Calculations with r2SCAN in VASP supply the band gap, density and mean nearest-neighbour distance of 11 crystals that contain lutetium, and the table collects the results.

| crystal | band gap (eV) | density (g/cm³) | mean nearest-neighbour distance (Å) |
|---|---|---|---|
| LuYGe2O7 (C2) | 4.49 | 5.68 | 1.837 |
| KLuZr2O6 (Pmm2) | 4.22 | 5.57 | 2.097 |
| LuScO3 (R32) | 4.84 | 6.98 | 2.133 |
| Lu2Co5RuB4 (Cmmm) | 0.00 | 10.05 | 2.192 |
| LuInCo2 (Pmma) | 0.00 | 9.71 | 2.569 |
| Lu2CdS4 (spinel) | 1.57 | 5.77 | 2.591 |
| Lu2InPd2 (P4/mbm) | 0.00 | 10.77 | 2.832 |
| Lu3In2Pt3Sn (Amm2) | 0.00 | 12.97 | 2.834 |
| LuMg (CsCl type) | 0.00 | 6.44 | 3.219 |
| LuYIn6 (P4/mmm) | 0.00 | 8.17 | 3.231 |
| LuY (P-6m2) | 0.00 | 7.01 | 3.455 |

The density ranges from 5.57 g/cm³ for KLuZr2O6 up to 12.97 g/cm³ for Lu3In2Pt3Sn, so these two crystals mark the lowest and the highest density in the table. If we order the crystals by band gap, we see that those with a larger band gap mostly have a lower density, though not in every case.

LuScO3 and KLuZr2O6 run against this tendency. LuScO3 has the larger band gap (4.84 eV against 4.22 eV), while its density of 6.98 g/cm³ is higher than the 5.57 g/cm³ of KLuZr2O6. A mean density of 10.41 g/cm³ is found for the 4 crystals that contain indium, against 6.79 g/cm³ for all the rest.